**Computed mean nearest-neighbour distance and density of crystals of space group P6_3/mmc that contain molybdenum**

What you see in the table are the mean nearest-neighbour distance and density of 8 crystals of space group P6_3/mmc that contain molybdenum, calculated with SevenNet-l3i5 using SevenNet 0.13.0. We didn't compute the mean atomic mass. It is set by the formula of each crystal.

\begin{tabular}{lrrr}
\hline
crystal & mean atomic mass (u) & mean nearest-neighbour distance (Å) & density (g/cm³) \\
\hline
Ru3Mo & 100 & 2.7006 & 11.53 \\
HfMo2N3 & 69 & 2.2126 & 10.42 \\
Fe2Mo & 69 & 2.4456 & 9.42 \\
Ni3Mo2P & 66 & 2.4421 & 9.13 \\
MoN & 55 & 2.1743 & 8.94 \\
Mo3SiC2 & 57 & 2.2200 & 7.77 \\
TiMoN2 & 43 & 2.1588 & 7.10 \\
BaMoS3 & 66 & 2.6492 & 4.77 \\
\hline
\end{tabular}

The mean nearest-neighbour distance is largest for Ru3Mo (2.7006 Å) and smallest for TiMoN2 (2.1588 Å). Roughly speaking, the crystals that have the larger mean nearest-neighbour distance are also the ones with the higher mean atomic mass, though there are exceptions. Ni3Mo2P and HfMo2N3 go against the trend. Ni3Mo2P has the larger mean nearest-neighbour distance of the two (2.4421 Å versus 2.2126 Å), but its mean atomic mass of 66 u is lower than the 69 u we get for HfMo2N3.